### Fermi velocity, density and lattice parameter a for a set of crystals with the fluorite structure

Below are the Fermi velocity, density and lattice parameter a for 9 crystals with the fluorite structure, calculated with r2SCAN as implemented in VASP.

| crystal | mean Fermi velocity (×10⁵ m/s) | density (g/cm³) | a (Å) |
|---|---|---|---|
| LiAl2 | 11.72 | 1.92 | 5.9501 |
| CrSi2 | 7.40 | 3.88 | 5.7001 |
| CdH2 | 4.32 | 5.85 | 5.0643 |
| NbO2 | 1.84 | 6.75 | 4.9716 |
| NiGe2 | 8.34 | 7.39 | 5.6807 |
| CoNi2 | 1.58 | 7.71 | 5.3365 |
| CoGe2 | 6.39 | 7.74 | 5.5975 |
| GePb2 | 7.75 | 8.84 | 7.1531 |
| AuSb2 | 11.25 | 9.17 | 6.8343 |

- Looking at the lattice parameter a, the extremes are GePb2 at 7.1531 Å and NbO2 at 4.9716 Å.
- As a rough rule in this table, the Fermi velocity is higher for crystals whose lattice parameter a is larger, although not every pair follows it.
- The trend breaks for GePb2 relative to LiAl2, where a larger lattice parameter a (7.1531 Å rather than 5.9501 Å) comes with a Fermi velocity that is lower, namely 7.75 ×10⁵ m/s rather than 11.72 ×10⁵ m/s.